### Films that contain chlorine: calculated electron affinity, band gap and ionisation energy

The table lists the electron affinity, band gap and ionisation energy of 7 films that contain chlorine, which we calculate with r2SCAN in VASP.

```
crystal,crystal structure,film,electron affinity (eV),band gap (eV),ionisation energy (eV)
Rb2PdCl6(111),Fm-3m,17.1 Å,5.47,1.545,7.011
Li2HCl(11-20),R-3m,8.3 Å,1.33,4.173,5.507
CuCl(110),zinc blende,3.8 Å,3.02,1.774,4.797
CaCl2(111),fluorite,15.3 Å,2.10,5.580,7.678
LiCl(110),rock salt,3.6 Å,1.32,6.049,7.370
BaCl2(001),Pnma,14.0 Å,1.16,5.802,6.967
LaClO(100),P4/nmm,12.4 Å,1.28,4.601,5.880
```

LiCl(110) has the largest band gap in the table, 6.049 eV, and Rb2PdCl6(111) has the smallest band gap, 1.545 eV. In most cases, a larger band gap goes with a smaller electron affinity. CaCl2(111) and Li2HCl(11-20) go against this tendency: CaCl2(111) has the larger band gap (5.580 eV against 4.173 eV), yet its electron affinity is larger, 2.10 eV against 1.33 eV.